**Data set on gallium-doped crystals: substitution energy and change in volume per atom**

The table below lists the substitution energy and change in volume per atom of 14 gallium-doped crystals, as calculated with PBEsol in the unnamed code.

| crystal | crystal structure | defect | substitution energy (eV) | change in volume (%) |
|---|---|---|---|---|
| AlAgO2 | R-3m | Ga-doped, cell of 28 atoms | 2.957 | 1.2 |
| Mg2InAgS4 | I-42m | Ga-doped, cell of 40 atoms | 2.454 | 0.3 |
| W2B | I4/mcm | Ga-doped, cell of 24 atoms | 2.380 | 3.0 |
| AlAs | NiAs type | Ga-doped, cell of 48 atoms | 0.632 | 0.2 |
| WSiGe | Cm | Ga-doped, cell of 36 atoms | 0.369 | 0.4 |
| TiAlCo2 | Heusler | Ga-doped, cell of 32 atoms | 0.287 | -0.1 |
| Ba3Zn2Au2P4 | P-3m1 | Ga-doped, cell of 44 atoms | 0.285 | 0.2 |
| TiNbAl12W2 | I4/mmm | Ga-doped, cell of 32 atoms | 0.119 | -0.1 |
| InCuTe2 | I-42d | Ga-doped, cell of 32 atoms | 0.010 | -1.2 |
| La4InTe3 | I4/mmm | Ga-doped, cell of 32 atoms | -0.213 | -0.7 |
| Ti3In | P6_3/mmc | Ga-doped, cell of 24 atoms | -0.608 | -1.6 |
| MgZn5Cd2O8 | P3m1 | Ga-doped, cell of 48 atoms | -1.333 | -0.2 |
| IrO2 | Pa-3 | Ga-doped, cell of 24 atoms | -2.165 | -0.4 |
| Pt2Bi2O7 | Fd-3m | Ga-doped, cell of 44 atoms | -3.117 | -0.7 |

The changes in volume per atom range from -1.6 % for Ga-doped Ti3In to 3.0 % for Ga-doped W2B. A broad positive relation between substitution energy and change in volume per atom is observed: a higher substitution energy mostly goes with a larger change in volume per atom. This does not hold for Ga-doped InCuTe2 compared with Ga-doped MgZn5Cd2O8. With a higher substitution energy, 0.010 eV versus -1.333 eV, Ga-doped InCuTe2 nonetheless has a smaller change in volume per atom, -1.2 % versus -0.2 %. Ga-doped Ti3In and Ga-doped Pt2Bi2O7 likewise depart from the tendency. The substitution energy of Ga-doped Ti3In is higher (-0.608 eV versus -3.117 eV), but its change in volume per atom of -1.6 % is smaller than the -0.7 % obtained for Ga-doped Pt2Bi2O7. Separating the 3 crystals that contain tungsten from the others gives mean changes in volume per atom of 1.1 % and -0.3 %, respectively. Only neutral defects are treated, and atoms added or removed are exchanged with the pure elements.